## Degree of spin polarisation near the Fermi level and Fermi velocity in a set of crystals that contain iridium

Listed here are 8 crystals that contain iridium together with their degree of spin polarisation near the Fermi level and Fermi velocity. The values come from PBE calculations run in Quantum ESPRESSO. The structures used here come from an earlier relaxation with PBEsol. The column for mean atomic mass needs no calculation, since the formula determines it.

\begin{tabular}{lrrr}
\hline
crystal & degree of spin polarisation (\%) & mean Fermi velocity (×10⁵ m/s) & mean atomic mass (u) \\
\hline
CoIr (P3m1) & 23 & 3.49 & 125.6 \\
Co2RhIr (R-3m) & 17 & 3.59 & 103.2 \\
CoIr (P-3m1) & 0 & 3.85 & 125.6 \\
AlCo2Ir (Immm) & 60 & 2.45 & 84.3 \\
Co2NiIr (P3m1) & 22 & 2.62 & 92.2 \\
CoIr (R-3m) & 13 & 4.13 & 125.6 \\
CoIrRu2 (P-6m2) & 2 & 4.47 & 113.3 \\
TiAlCoIr (Pmmm) & 45 & 3.14 & 81.5 \\
\hline
\end{tabular}

In most cases, a crystal whose degree of spin polarisation near the Fermi level is higher has a lower Fermi velocity. Compare CoIr (P3m1) with Co2NiIr: the degree of spin polarisation near the Fermi level is 23 % for CoIr (P3m1) and 22 % for Co2NiIr, so CoIr (P3m1) has the higher degree of spin polarisation near the Fermi level. Its Fermi velocity, however, is higher, 3.49 ×10⁵ m/s against 2.62 ×10⁵ m/s.